## Single layers compared by electron affinity and minimum direct gap

VASP calculations with HSEsol give the electron affinity and minimum direct gap of the 13 single layers listed here. Geometries come from an earlier relaxation with PBEsol.

| crystal | electron affinity (eV) | minimum direct gap (eV) |
|---|---|---|
| Ti4SeS7 | 5.556 | 0.28 |
| TiS2 | 5.531 | 1.03 |
| TiSe2 | 5.409 | 1.58 |
| SnSe2 | 5.118 | 1.82 |
| CdBi2S4 | 4.994 | 2.14 |
| TiTe2 | 4.994 | 0.96 |
| NaBiCl4 | 4.521 | 3.95 |
| BiSbTe2S | 4.361 | 1.42 |
| PtSe2 | 4.294 | 2.22 |
| Y2MgH8 | 3.680 | 3.90 |
| GeC | 2.511 | 2.85 |
| TlI | 2.386 | 3.23 |
| RbI | 1.446 | 4.97 |

Ti4SeS7 has the largest electron affinity (5.556 eV), RbI the smallest (1.446 eV). A larger minimum direct gap tends to go with a smaller electron affinity. An exception is NaBiCl4: its minimum direct gap is larger than that of GeC (3.95 eV against 2.85 eV), yet its electron affinity is larger (4.521 eV against 2.511 eV). Likewise, the larger minimum direct gap of TiSe2 relative to TiTe2 (1.58 eV vs. 0.96 eV) coincides with a larger electron affinity (5.409 eV vs. 4.994 eV). The mean electron affinity is 5.372 eV for the 4 crystals that contain titanium and 3.701 eV for all others.